Mean nearest-neighbour distance, formation energy and density computed for crystals of space group P4/nmm

The table lists the mean nearest-neighbour distance, formation energy and density of 9 crystals of space group P4/nmm, as calculated with PET-MAD-S 1.6 in UPET. The mean atomic mass column follows directly from the formula, not from the calculations.

| crystal | mean nearest-neighbour distance (Å) | formation energy (eV/atom) | density (g/cm³) | mean atomic mass (u) |
|---|---|---|---|---|
| TaMoN | 2.1906 | -0.895 | 13.00 | 97.0 |
| CsKInAgCl6 | 2.7666 | -1.649 | 3.55 | 60.7 |
| MgAuP | 2.6094 | -0.305 | 7.69 | 84.1 |
| NaAlGa | 2.8041 | -0.126 | 3.10 | 39.9 |
| LaCuSb2 | 2.9258 | -0.824 | 7.42 | 111.5 |
| BaZnAsF | 2.6045 | -2.148 | 5.73 | 74.2 |
| BaCdPF | 2.6704 | -2.074 | 5.54 | 74.9 |
| HfTaN2 | 2.2007 | -1.473 | 14.46 | 96.9 |
| VN | 2.0252 | -1.202 | 6.25 | 32.5 |

The density ranges from 3.10 g/cm³ for NaAlGa to 14.46 g/cm³ for HfTaN2. Crystals with a higher density tend to have a higher mean atomic mass as well. HfTaN2 does not follow this tendency. Compared with LaCuSb2, it has the higher density (14.46 g/cm³ against 7.42 g/cm³), but the lower mean atomic mass (96.9 u against 111.5 u). Although the atoms of LaCuSb2 are heavier on average than those of HfTaN2, its density is lower. The atoms of LaCuSb2 take up more room: 24.95 Å³ per atom, against 11.13 Å³. The tendency is likewise not followed by VN when compared with CsKInAgCl6. With 6.25 g/cm³ against 3.55 g/cm³, the density of VN is higher, while its mean atomic mass of 32.5 u is lower than the mean atomic mass of 60.7 u found for CsKInAgCl6. For CsKInAgCl6, heavier atoms are combined with a lower density than for VN. The explanation lies in the volume per atom, which is 28.44 Å³ for CsKInAgCl6 and only 8.62 Å³ for VN. The mean density is 11.24 g/cm³ for the 3 crystals that contain nitrogen and 5.50 g/cm³ for all others in the table.